# Computed bulk modulus and formation energy for a set of crystals that contain carbon

The table contains 14 crystals that contain carbon. For each crystal it shows the bulk modulus and formation energy, calculated with MACE-MPA-0 in MACE.

```
crystal,bulk modulus (GPa),formation energy (eV/atom)
Co2C (Pnnm),167,0.11
TaNb7C8 (P2/m),341,-0.56
Nb2VWC4 (Pmm2),339,-0.17
HfWGeC (R3m),162,-0.39
HfTa2C3 (Immm),351,-0.82
NbC (zinc blende),136,0.01
Si4SnC5 (P3m1),193,0.01
NbAl5C6 (C2/m),173,0.26
Hf2Ti2CN (P2),171,-0.95
Ti2Cr2CN3 (Cmm2),225,-0.98
TaWC (C2/m),302,-0.35
TiAl2W3C2 (P-6m2),202,-0.25
HfMoC (Pnma),186,-0.41
Zr4SeC2S (P-6m2),162,-1.29
```

The bulk modulus is highest for HfTa2C3, at 351 GPa, and lowest for NbC, at 136 GPa. In this table, the bulk modulus and the formation energy show no clear relation. Compare NbAl5C6 and Hf2Ti2CN. Their bulk moduli are close, 173 GPa against 171 GPa. Their formation energies are not: 0.26 eV/atom against -0.95 eV/atom.